Calculations with PBEsol in VASP gave surface energy and mean nearest-neighbour distance for 9 films with (11-20) faces, as tabulated below.

```
crystal            crystal structure    film  surface energy (J/m²)  mean nearest-neighbour distance (Å)
SrEuAsI(11-20)                   R3m   8.9 Å                   0.70                                 3.00
YInTeSe(11-20)                   R3m   4.2 Å                   0.45                                 2.83
CdAu(11-20)                     R-3m   7.5 Å                   0.91                                 2.83
MgAl7(11-20)                    R-3m   5.8 Å                   0.99                                 2.79
InAg2Au(11-20)                  P3m1   6.0 Å                   0.76                                 2.75
MgAl2AgAu2(11-20)              P-3m1   9.0 Å                   1.05                                 2.68
CdS(11-20)                  wurtzite  12.4 Å                   0.39                                 2.48
ZnSiP2(11-20)                   P3m1   3.7 Å                   0.54                                 2.19
LiTaO3(11-20)                    R3c   7.7 Å                   1.45                                 1.90
```

LiTaO3(11-20) has the highest surface energy, 1.45 J/m², and CdS(11-20) the lowest, 0.39 J/m². Across these crystals, mean nearest-neighbour distance and surface energy vary without a clear connection.